Formation energy, mean nearest-neighbour distance and maximum zone-centre phonon frequency without LO shift of crystals that contain tellurium

We calculated formation energy, mean nearest-neighbour distance and maximum zone-centre phonon frequency without LO shift for 13 crystals that contain tellurium. All values come from MACE-MPA-0 calculations carried out in MACE.

```
crystal     structure  formation energy (eV/atom)  mean nearest-neighbour distance (Å)  max. phonon at Γ, no LO shift (cm⁻¹)
W5Te8            C2/m                      0.1090                               2.7201                                 180.0
Ge2Sn2TeO        P4mm                     -0.1074                               2.7622                                 183.6
Ge7TeSe6         C2/m                     -0.1961                               2.8265                                 178.8
InAuTe2           R3m                     -0.2485                               2.7709                                 167.7
PdPt3TeS3          Pm                     -0.3484                               2.3756                                 353.3
V2TeSe           C2/m                     -0.3520                               2.5612                                 228.6
ZnPbTeS           R3m                     -0.3705                               2.6677                                 209.7
Cd4TeSeS2       I-4m2                     -0.4218                               2.7445                                 232.8
Pb6TeSe4S       P-6m2                     -0.4307                               3.0336                                 189.5
Zr2GaBiTe2      P-4m2                     -0.6569                               2.9630                                 173.5
Mg4PbTe4Se        R3m                     -0.8131                               2.7948                                 262.5
TiPbTeO2       P4/mmm                     -1.2881                               2.3774                                 314.9
CaTiTeO2         P3m1                     -2.3341                               2.2189                                 517.2
```

Crystals with a higher maximum zone-centre phonon frequency without LO shift tend to have a smaller mean nearest-neighbour distance, though not in every case. The comparison of Pb6TeSe4S with InAuTe2 runs against the tendency: the maximum zone-centre phonon frequency without LO shift of Pb6TeSe4S is higher (189.5 cm⁻¹ against 167.7 cm⁻¹), whereas its mean nearest-neighbour distance is larger (3.0336 Å against 2.7709 Å).

Among these crystals, CaTiTeO2 has the highest maximum zone-centre phonon frequency without LO shift, 517.2 cm⁻¹, and InAuTe2 has the lowest, 167.7 cm⁻¹. Averaged over the 3 crystals that contain oxygen, the maximum zone-centre phonon frequency without LO shift is 338.6 cm⁻¹, while the remaining crystals average 217.6 cm⁻¹.